The table below lists the formation energy, density, maximum zone-centre phonon frequency without LO shift and minimum optical phonon frequency of 10 crystals that contain zinc, as calculated with PBEsol in the unnamed code.

| crystal | formation energy (eV/atom) | density (g/cm³) | max. phonon at Γ, no LO shift (cm⁻¹) | min. optical phonon at Γ (cm⁻¹) |
|---|---|---|---|---|
| ThZn4C4 (I4/m) | 0.739 | 7.925 | 558 | 65.5 |
| ZnSnN2 (R3m) | 0.052 | 6.522 | 623 | 91.6 |
| NbZnAu6 (P4/mmm) | -0.026 | 16.507 | 162 | -40.1 |
| ZnHg3Te4 (P-43m) | -0.203 | 7.467 | 165 | 19.2 |
| ZnPb2Te2Se (I4/mmm) | -0.260 | 7.616 | 205 | -118.1 |
| Zn2Cd3Te3S2 (R3m) | -0.442 | 5.472 | 308 | 21.4 |
| HfZnGa2N4 (I-42m) | -0.724 | 7.421 | 727 | 155.7 |
| ZnGa2SiN4 (I-42m) | -0.735 | 5.566 | 800 | 181.1 |
| InGaZnO4 (Imma) | -1.682 | 6.464 | 625 | 86.7 |
| BaZnF4 (Cmc2_1) | -3.115 | 5.230 | 466 | 49.5 |

The highest formation energy in the table was that of ThZn4C4 (0.739 eV/atom), and the lowest was that of BaZnF4 (-3.115 eV/atom). Crystals with a higher density tended to have a higher formation energy as well. Compared with ZnSnN2, ZnPb2Te2Se had a higher density, 7.616 g/cm³ against 6.522 g/cm³, and yet a lower formation energy, -0.260 eV/atom against 0.052 eV/atom, contrary to the tendency. For ZnSnN2 and InGaZnO4, the density was close (6.522 g/cm³ and 6.464 g/cm³), whereas the formation energy was not: 0.052 eV/atom for ZnSnN2 and -1.682 eV/atom for InGaZnO4. In the table of phonon frequencies, a negative value stood for an imaginary frequency, which meant that the structure was not stable in this form. It should be kept in mind that calculations of this kind did not establish that each crystal could be prepared, and some existed only in theory.